### Calculated density of states near the Fermi level and formation energy for crystals of space group C2/m

For 9 crystals of space group C2/m, the density of states near the Fermi level and formation energy were calculated with PBEsol in VASP and are given in the table. The mean atomic mass column follows directly from the formula, not from the calculations.

```
crystal     mean atomic mass (u)  DOS within 0.2 eV of the Fermi level (states/eV per atom)  formation energy (eV/atom)
ZrTiC2                      40.8                                                        0.2                       -0.85
VReSi4                      58.2                                                        0.1                       -0.54
Li3Zn2Bi2                   81.4                                                        0.3                       -0.30
In2Te                      119.1                                                        0.4                       -0.16
Li2ScAg2                    54.9                                                        0.5                       -0.16
ZrNbRe2                    139.1                                                        0.6                       -0.11
AlGaNi4Re2                  88.0                                                        1.1                       -0.03
BiSb6                      134.2                                                        0.5                        0.03
GePb3                      173.6                                                        0.5                        0.11
```

Where the density of states near the Fermi level is higher, the formation energy is usually higher too. ZrNbRe2 does not follow this tendency. Compared with BiSb6, it has the higher density of states near the Fermi level (0.6 states/eV per atom against 0.5 states/eV per atom), but the lower formation energy (-0.11 eV/atom against 0.03 eV/atom). AlGaNi4Re2 has the highest density of states near the Fermi level of the table, 1.1 states/eV per atom, and VReSi4 the lowest, 0.1 states/eV per atom.